For 15 crystals that contain rubidium, the table gives the formation energy and volume per atom as calculated with SevenNet-l3i5 in SevenNet 0.13.0.

```
crystal         structure  formation energy (eV/atom)  volume per atom (Å³)
RbIn6Ag4            P-6m2                       −0.09                25.416
Rb2AgSbBr6          Fm-3m                       −1.13                36.011
RbTiCuN2            P-4m2                       −0.47                17.636
RbFeBr4            P4/mmm                       −0.85                33.881
Rb2ZnNiCl6          P-3m1                       −1.36                26.537
Rb6Br5Cl             C2/m                       −1.81                36.301
RbAgBr2             P-3m1                       −1.07                32.811
Rb2ZnCoCl6          P-3m1                       −1.35                26.585
RbLaIrO4             I4mm                       −1.78                14.737
RbLiTa2O6             R32                       −2.56                12.816
Rb2Cd8As3P3          P2/m                       −0.22                27.478
RbTaO3               C2/m                       −2.63                17.272
RbTaCuN2            P-4m2                       −0.24                18.337
RbAgSe       half-Heusler                       −0.39                31.799
CsRbLu2Se4            P-1                       −1.71                31.000
```

In this table, the formation energy and the volume per atom are not related in any clear way. Although the formation energy of Rb6Br5Cl (−1.81 eV/atom) is close to that of RbLaIrO4 (−1.78 eV/atom), their volumes per atom differ clearly, at 36.301 Å³ and 14.737 Å³. With 36.301 Å³, Rb6Br5Cl has the largest volume per atom of all, while the volume per atom of RbLiTa2O6, 12.816 Å³, is the smallest in the table. Not all of the crystals considered here are known to be obtainable, since calculations of this kind cannot decide the question, and some exist only on paper.